I ran PET-OMAD-S calculations in UPET 0.3.1 for 11 films with (110) faces, and the table gives the surface energy and mean nearest-neighbour distance that came out of them.

\begin{tabular}{lrrrr}
\hline
crystal & crystal structure & film & surface energy (J/m²) & mean nearest-neighbour distance (Å) \\
\hline
ScAlN2(110) & P4/mmm & 19.3 Å & 1.14 & 2.102 \\
CdO(110) & zinc blende & 5.4 Å & 0.86 & 2.106 \\
ZrN(110) & rock salt & 11.4 Å & 2.84 & 2.205 \\
TiTaSi4(110) & C2/m & 10.3 Å & 1.99 & 2.481 \\
TiSi(110) & rock salt & 7.1 Å & 2.08 & 2.484 \\
WMoSi3Ge(110) & P4mm & 6.9 Å & 2.08 & 2.553 \\
InAs(110) & zinc blende & 10.8 Å & 0.52 & 2.624 \\
NbPt2(110) & Immm & 9.1 Å & 2.10 & 2.658 \\
W4Mo3(110) & I4/mmm & 11.1 Å & 3.29 & 2.664 \\
LiAg2Sn(110) & Heusler & 6.9 Å & 0.72 & 2.722 \\
LiI(110) & rock salt & 17.0 Å & 0.22 & 2.835 \\
\hline
\end{tabular}

As far as this table goes, the surface energy does not follow the mean nearest-neighbour distance in any recognisable way. The mean nearest-neighbour distance ranges from 2.102 Å for ScAlN2(110) to 2.835 Å for LiI(110).